We calculated the net spin moments per atom of 8 crystals of space group P6_3/mmc. The method was HSE06, and the program was VASP 6.6.1. The results are in the table. We did not relax the structures here. That had been done earlier with PBEsol. We did not calculate the mean atomic mass. We read it off the chemical formula.

\begin{tabular}{lrr}
\hline
crystal & mean atomic mass (u) & net moment per atom (μB) \\
\hline
Ba2Mn2Sb2O & 92 & 1.428 \\
FeSi & 42 & 1.132 \\
CsCrCl3 & 58 & 0.800 \\
BaMnO3 & 48 & 0.600 \\
BaMnS3 & 58 & 0.600 \\
CsVCl3 & 58 & 0.400 \\
RbNiCl3 & 50 & 0.400 \\
BaVS3 & 57 & 0.200 \\
\hline
\end{tabular}

Knowing the net spin moment per atom did not help to predict the mean atomic mass here. The two were not clearly related. Of all the crystals, Ba2Mn2Sb2O reached the largest net spin moment per atom: 1.428 μB. BaVS3 had the smallest net spin moment per atom: 0.200 μB.